## Calculated lattice parameter a, density of states near the Fermi level, density and formation energy of crystals of space group F-43m that contain lanthanum

Using PBEsol in Quantum ESPRESSO, we calculated the lattice parameter a, density of states near the Fermi level, density and formation energy of 11 crystals of space group F-43m that contain lanthanum, and the results are collected in the table below.

```
crystal      a (Å)  DOS within 0.2 eV of the Fermi level (states/eV per atom)  density (g/cm³)  formation energy (eV/atom)
BaLaMg4     8.9277                                                      0.918            3.486                       -0.07
BaLi4La     8.8234                                                      1.131            2.939                        0.11
BaLaCd4     8.5916                                                      0.673            7.602                       -0.30
SrLaCd4     8.5083                                                      0.544            7.292                       -0.32
BaLaAg4     8.2400                                                      0.837            8.402                       -0.13
CsLaTiNbO6  8.0128                                                      0.224            6.566                       -2.83
RbLaTiNbO6  7.9297                                                      0.215            6.143                       -2.93
KLaTiNbO6   7.8918                                                      0.207            5.605                       -2.98
NaLaTiNbO6  7.8407                                                      0.209            5.493                       -2.96
LiLaTiNbO6  7.8213                                                      0.207            5.312                       -2.93
LaScIr4     7.5009                                                      0.605           14.995                       -0.63
```

No crystal in the table has a lattice parameter a above that of BaLaMg4, which comes to 8.9277 Å, and none falls below that of LaScIr4, at 7.5009 Å. The lattice parameter a and the formation energy move together for most of these crystals, a larger lattice parameter a generally coming with a higher formation energy. The comparison of KLaTiNbO6 with LaScIr4 goes against the trend. With 7.8918 Å to 7.5009 Å, KLaTiNbO6 has the larger lattice parameter a, but with -2.98 eV/atom to -0.63 eV/atom, its formation energy is the lower of the two.